# Density, minimum direct gap and volume per atom of crystals that contain titanium

The table lists the density, minimum direct gap and volume per atom of 7 crystals that contain titanium, calculated with PBEsol+U in SIESTA 5.4.2.

```
crystal,structure,density (g/cm³),minimum direct gap (eV),volume per atom (Å³)
KLaTi2O6,I-42m,5.16,2.3,11.902
SrTiAl2O6,I-42m,4.77,1.8,9.936
TiSi2O6,C222,2.33,4.4,15.830
Zr2HfTiO8,P2,5.49,3.2,13.529
Ti2SnPb3O9,Cmmm,8.45,2.5,12.834
SrTiO3,I4/mcm,5.06,2.3,12.044
TiO2,P6_3/mmc,1.78,3.7,24.848
```

Crystals with a larger volume per atom mostly have a larger minimum direct gap as well. TiO2 and TiSi2O6 run against this tendency. TiO2 has the larger volume per atom, 24.848 Å³ against 15.830 Å³, but its minimum direct gap, 3.7 eV, is smaller than the 4.4 eV of TiSi2O6. In the table, TiSi2O6 has the largest minimum direct gap, at 4.4 eV, and SrTiAl2O6 has the smallest minimum direct gap, at 1.8 eV.